We use MACE 0.3.16 to calculate, with MACE-MPA-0, the estimated Vickers hardness, elastic constant C12, elastic constant C13 and longitudinal speed of sound of 10 crystals of space group P31m. The table collects the results.

| crystal | estimated Vickers hardness (GPa) | C12 (GPa) | C13 (GPa) | longitudinal speed of sound (km/s) |
|---|---|---|---|---|
| In6As3P2N | 4 | 52.18 | 37.1 | 4.175 |
| In6P5N | 4 | 59.23 | 44.4 | 4.712 |
| Al2Ga3InAs3N3 | 5 | 56.70 | 51.6 | 4.922 |
| Al3Ga2InAs6 | 5 | 55.38 | 34.8 | 4.935 |
| GeSn6C5 | 6 | 89.88 | 70.1 | 5.082 |
| Al2Ga3InP3N3 | 7 | 53.09 | 54.5 | 5.790 |
| Al6As3P2N | 5 | 68.16 | 56.8 | 6.352 |
| Al3Ga2InP6 | 6 | 65.02 | 45.8 | 6.535 |
| Al3Ga2InN6 | 15 | 113.91 | 78.1 | 7.789 |
| Al5GaN6 | 16 | 127.63 | 84.0 | 9.357 |

Crystals with a higher elastic constant C13 mostly have a higher elastic constant C12 as well. The tendency fails for Al2Ga3InP3N3 against In6P5N: the elastic constant C13 of Al2Ga3InP3N3 is higher (54.5 GPa versus 44.4 GPa), and still its elastic constant C12 is lower (53.09 GPa versus 59.23 GPa). Down the group, the elastic constant C12 goes down steadily: Al3Ga2InN6 113.91 GPa, Al3Ga2InP6 65.02 GPa, Al3Ga2InAs6 55.38 GPa. We find the highest elastic constant C12 for Al5GaN6, at 127.63 GPa, and the lowest elastic constant C12 for In6As3P2N, at 52.18 GPa. The mean elastic constant C12 comes to 65.07 GPa for the 7 crystals that contain indium, against 95.22 GPa for the rest.